Band gap and ionisation energy of films with (100) faces that contain oxygen from calculation

Using PBE in the unnamed plane-wave code, we calculated the band gap and ionisation energy of 16 films with (100) faces that contain oxygen, which the table below summarizes.

```
crystal         crystal structure                   film  band gap (eV)  ionisation energy (eV)
LaAgSO(100)                P4/nmm                 12.3 Å          1.137                     4.0
In3Cu5O4(100)                  P2                  4.5 Å          0.446                     4.2
Si2SO3(100)                     –  8 Å, S at the surface          0.660                     4.3
Mg4Zn3O7(100)                C2/m                  9.5 Å          1.550                     4.4
Sr2TiSnO6(100)               I4/m                  5.6 Å          2.936                     5.4
GdScO3(100)                  Pnma                  8.7 Å          2.864                     5.7
Na3BiO4(100)                I-42m                  5.2 Å          1.645                     5.8
LiLaTiO4(100)              P4/nmm                  3.8 Å          3.494                     5.9
Sr2ZrTiO6(100)               I4/m                 11.4 Å          2.973                     6.0
SrCaTi2O6(100)                  –  8 Å, O at the surface          2.431                     6.1
ZrO2(100)                P4_2/nmc                  3.6 Å          3.592                     6.2
In2O3(100)                   C2/m                 19.3 Å          0.866                     6.5
ZrHfO4(100)                  P2_1                 15.3 Å          3.499                     7.2
SnSiO4(100)               P-42_1m                 11.3 Å          1.913                     7.4
HfGeO4(100)                  Cmmm                  9.9 Å          0.595                     7.6
SnO2(100)                  rutile                 14.5 Å          1.196                     7.9
```

No systematic trend connects the band gap with the ionisation energy in the table.